**Calculated minimum direct gap, density and Young's modulus for crystals of three elements**

The table below lists minimum direct gap, density and Young's modulus for 11 crystals of three elements, all calculated with BLYP in SIESTA.

```
crystal         structure  minimum direct gap (eV)  density (g/cm³)  Young's modulus (GPa)
TiSiO4              F-43m                    4.148            1.805                   70.1
Li4CdP2              R-3m                    1.241            2.363                   45.3
B3PN2                Imm2                    1.319            3.117                  527.3
CaTiO3   cubic perovskite                    2.335            3.750                  255.5
SrTiO3   cubic perovskite                    2.176            4.840                  265.7
InHO                 Fddd                    2.106            5.612                  131.6
BaTiO3   cubic perovskite                    1.870            5.726                  241.3
NaTaO3   cubic perovskite                    2.974            6.511                  276.2
KTaO3    cubic perovskite                    2.687            6.667                  292.9
PbTiO3   cubic perovskite                    1.764            7.793                  226.1
TaAgO3   cubic perovskite                    2.186            8.559                  234.1
```

We see no clear connection between Young's modulus and density for these crystals. The Young's modulus of B3PN2 is highest in the table at 527.3 GPa, while that of Li4CdP2 is lowest at 45.3 GPa. Where only one element changes down a group, the Young's modulus goes up at some steps and down at others: CaTiO3 255.5 GPa, SrTiO3 265.7 GPa, BaTiO3 241.3 GPa.